### Computed values of electron affinity, ionisation energy and band gap, films that contain selenium

Here you find 7 films that contain selenium, each with its electron affinity, ionisation energy and band gap. These numbers come from r2SCAN+D3(BJ) calculations run in VASP. All calculations start from structures relaxed beforehand with PBEsol.

```
crystal            crystal structure    film  electron affinity (eV)  ionisation energy (eV)  band gap (eV)
Zn5TeSe2S2(100)                 Imm2   8.0 Å                     3.4                     5.4          2.003
ZnHgSe2(10-10)                P6_3mc   3.6 Å                     4.2                     5.5          1.304
HgSe(110)                zinc blende  13.1 Å                     5.0                     5.4          0.449
BaSeS3(001)                   P2_1/m  13.6 Å                     3.8                     5.1          1.379
ZnHg4Se5(11-20)                  R3m   8.5 Å                     4.6                     5.6          1.013
MgSe(10-10)                 wurtzite  14.6 Å                     3.3                     6.5          3.225
Na2Li2TeSe(11-20)                R3m  11.8 Å                     2.0                     4.8          2.841
```

Looking at the electron affinity column, the values range from 2.0 eV for Na2Li2TeSe(11-20) up to 5.0 eV for HgSe(110). Crystals with a larger band gap mostly have a smaller electron affinity. MgSe(10-10) and Na2Li2TeSe(11-20) go against this tendency. With a band gap of 3.225 eV, MgSe(10-10) is above Na2Li2TeSe(11-20) (2.841 eV), while the electron affinity of MgSe(10-10), 3.3 eV, is larger than that of Na2Li2TeSe(11-20), 2.0 eV.